Density of states near the Fermi level and surface energy across films with (001) faces

The table holds calculated density of states near the Fermi level and surface energy for 11 films with (001) faces. All runs used LDA in CP2K.

```
crystal     crystal structure    film  DOS within 0.2 eV of the Fermi level (states/eV per atom)  surface energy (J/m²)
Ti2C(001)               Fd-3m   6.4 Å                                                       0.78                  2.357
CoB(001)                 Pnma   7.8 Å                                                       0.72                  3.843
TiSi2(001)               Fddd   8.6 Å                                                       0.72                  2.281
Ti2N(001)            I4_1/amd   6.7 Å                                                       0.71                  2.354
TiCu2(001)               Cmcm   8.7 Å                                                       0.68                  1.986
TiN(001)            rock salt   8.4 Å                                                       0.50                  1.821
ZrN(001)            rock salt   6.8 Å                                                       0.34                  1.821
LaC2(001)              I4/mmm  13.1 Å                                                       0.30                  1.045
NiB(001)                 Cmcm   8.9 Å                                                       0.27                  3.065
ZnBi(001)                Pbca  12.3 Å                                                       0.19                  0.297
CdO(001)            rock salt  11.8 Å                                                       0.19                  0.851
```

The density of states near the Fermi level hardly differs between CoB(001) (0.72 states/eV per atom) and Ti2N(001) (0.71 states/eV per atom), while the surface energy does, at 3.843 J/m² against 2.354 J/m². Crystals with a higher density of states near the Fermi level mostly have a higher surface energy as well, though not in every case.

I note an exception in TiCu2(001) and NiB(001). The density of states near the Fermi level is 0.68 states/eV per atom for TiCu2(001) and 0.27 states/eV per atom for NiB(001), and the surface energy is 1.986 J/m² and 3.065 J/m², so the surface energy of TiCu2(001) is lower. The 5 crystals that contain titanium have a mean density of states near the Fermi level of 0.68 states/eV per atom. The others average 0.34 states/eV per atom.